# Band gap and volume per atom in a set of crystals that contain magnesium

We consider 14 crystals that contain magnesium. Their band gap and volume per atom were calculated with SIESTA at the LDA level and are listed below. The mean atomic mass is not a result of the calculations. It follows directly from the chemical formula. These calculations do not determine whether every crystal listed can be made. Several exist only on paper.

| crystal | structure | band gap (eV) | mean atomic mass (u) | volume per atom (Å³) |
|---|---|---|---|---|
| MgF2 | Pa-3 | 6.9 | 21 | 9.8 |
| Mg2C3 | C2/m | 1.6 | 17 | 10.7 |
| MgZn2O3 | P3m1 | 1.5 | 34 | 11.5 |
| MgO | zinc blende | 3.6 | 20 | 11.8 |
| MgCd3Cu2O6 | P31m | 0.0 | 49 | 13.4 |
| Sr2MgPdO4 | P4/mmm | 0.0 | 46 | 16.7 |
| Mg2CdPt | P6_3/mmc | 0.0 | 89 | 18.5 |
| MgCl2 | Pnnm | 4.8 | 32 | 20.5 |
| CaMg14Ta | P-6m2 | 0.0 | 35 | 21.6 |
| MgSiAsP | I2_12_12_1 | 1.2 | 40 | 21.7 |
| MgSnSe3 | R-3 | 0.0 | 76 | 24.2 |
| Mg3Sb2 | Pn-3m | 0.2 | 63 | 28.2 |
| Mg2ZnBeTe4 | R3m | 1.9 | 79 | 28.6 |
| Mg3Te2Se | Imm2 | 2.1 | 68 | 30.5 |

- A tendency can be seen in the table: a higher mean atomic mass mostly comes with a larger volume per atom.
- Compare Mg2CdPt with Mg3Sb2. The mean atomic mass is higher for Mg2CdPt (89 u, against 63 u), while the volume per atom of Mg2CdPt is smaller (18.5 Å³, against 28.2 Å³).
- Of the crystals listed, Mg3Te2Se has the largest volume per atom, 30.5 Å³, and MgF2 the smallest, 9.8 Å³.
- Averaged over the 4 crystals that contain oxygen, the volume per atom is 13.3 Å³. For the remaining crystals the mean is 21.4 Å³.